The values below are calculated, not measured. They give the bulk modulus, transverse speed of sound and mean nearest-neighbour distance of 16 elemental crystals, from SevenNet-l3i5 runs in SevenNet 0.13.0.

```
crystal  structure  bulk modulus (GPa)  transverse speed of sound (km/s)  mean nearest-neighbour distance (Å)
Ag             fcc                93.2                             1.476                               2.9454
Sn         diamond                26.8                             1.056                               2.8812
Re             fcc               368.1                             2.176                               2.7756
Au             fcc               139.0                             0.739                               2.9488
Fe             bcc               103.1                             2.649                               2.4617
Te          P3_121                25.4                             1.017                               2.8819
Be             hcp               134.8                             5.730                               2.2266
Sc             hcp                57.7                             3.301                               3.2265
C          diamond               451.4                            10.418                               1.5463
Ta             bcc               196.8                             1.140                               2.8767
Tc             fcc               294.4                             2.201                               2.7462
Ni             fcc               216.5                             3.090                               2.4835
Pt             fcc               247.8                             1.660                               2.8122
Cr             bcc               256.3                             3.434                               2.4707
Ti             fcc               110.7                             1.333                               2.9048
Se           Pm-3m                77.0                             1.313                               2.8277
```

Crystals with a larger mean nearest-neighbour distance mostly have a lower transverse speed of sound. There are exceptions. Se and Sc are a counterexample. With 3.2265 Å against 2.8277 Å, Sc has the larger mean nearest-neighbour distance. But its transverse speed of sound is higher: 3.301 km/s, against 1.313 km/s for Se. The transverse speed of sound is highest for C (10.418 km/s) and lowest for Au (0.739 km/s).